Results for crystals that contain caesium: minimum direct gaps

Calculations with G0W0@PBE, carried out in VASP, provide the minimum direct gaps of the 6 crystals that contain caesium listed below. Structural relaxation was carried out in advance with PBE, not with the method used for the values reported here. The mean atomic mass is not a calculated result. It follows directly from the chemical formula.

```
crystal,structure,minimum direct gap (eV),mean atomic mass (u)
CsMgF3,cubic perovskite,10.22,42.8
CsCaF3,cubic perovskite,10.21,46.0
Cs2NaInF6,Fm-3m,8.75,51.8
CsSrF3,cubic perovskite,9.48,55.5
CsKSnCl6,F-43m,5.12,55.9
CsCdF3,cubic perovskite,7.00,60.5
```

As a rule, though not without exceptions, the crystals with the higher mean atomic mass are those with the smaller minimum direct gap. One exception is CsSrF3, compared with Cs2NaInF6. Although the mean atomic mass of CsSrF3 is higher (55.5 u against 51.8 u), its minimum direct gap (9.48 eV) is larger than that of Cs2NaInF6 (8.75 eV).

A close match in mean atomic mass does not imply a close match in minimum direct gap. The mean atomic mass of CsSrF3 is 55.5 u and that of CsKSnCl6 is 55.9 u, while the corresponding minimum direct gaps are 9.48 eV and 5.12 eV. At 10.22 eV, the minimum direct gap of CsMgF3 is the largest in this set. That of CsKSnCl6, at 5.12 eV, is the smallest.